Lattice parameter a, density, transverse speed of sound and longitudinal speed of sound of crystals with the fcc structure

This table collects lattice parameter a, density, transverse speed of sound and longitudinal speed of sound for 9 crystals with the fcc structure, each calculated with PBE+rVV10L in VASP 6.6.1.

| crystal | a (Å) | density (g/cm³) | transverse speed of sound (km/s) | longitudinal speed of sound (km/s) |
|---|---|---|---|---|
| Fe | 3.469 | 8.884 | 4.1 | 6.818 |
| Ni | 3.502 | 9.074 | 3.3 | 6.083 |
| Co | 3.505 | 9.087 | 3.4 | 6.320 |
| Cu | 3.615 | 8.934 | 2.4 | 4.946 |
| Ru | 3.799 | 12.247 | 4.0 | 6.887 |
| Rh | 3.815 | 12.307 | 3.6 | 6.281 |
| Pt | 3.954 | 20.960 | 1.7 | 4.031 |
| Ag | 4.112 | 10.307 | 1.7 | 3.725 |
| Au | 4.134 | 18.515 | 1.1 | 3.123 |

Crystals with a higher density mostly have a larger lattice parameter a as well. The trend does not hold for Rh and Ag. Although the density of Rh is higher (12.307 g/cm³ versus 10.307 g/cm³), its lattice parameter a is smaller (3.815 Å versus 4.112 Å). At the top of the range in density stands Pt with 20.960 g/cm³. At the bottom stands Fe with 8.884 g/cm³.